WC calculations with FLEUR were performed for 6 crystals that contain indium, and the resulting effective electron mass and band gap are given in the table. The geometries used here were obtained from an earlier relaxation with LDA.

<table>
<tr><th>crystal</th><th>electron mass (mₑ)</th><th>band gap (eV)</th></tr>
<tr><td>Sc4InN5 (R-3m)</td><td>0.369</td><td>0.4</td></tr>
<tr><td>YSc2InN4 (Pmm2)</td><td>0.258</td><td>0.7</td></tr>
<tr><td>YScGaInN4 (P2/m)</td><td>0.438</td><td>1.5</td></tr>
<tr><td>ScInN2 (Pmmn)</td><td>0.697</td><td>1.7</td></tr>
<tr><td>AlGaIn2O6 (P-6m2)</td><td>0.244</td><td>2.0</td></tr>
<tr><td>ScGaIn2O6 (R3)</td><td>0.290</td><td>2.6</td></tr>
</table>

A clear connection between band gap and effective electron mass cannot be established from these data. The mean band gap is 2.0 eV for the 3 members that contain gallium and 0.9 eV for the remainder of the set. Calculations of this kind do not indicate whether all of the listed crystals can be prepared, and some have been proposed only in theory.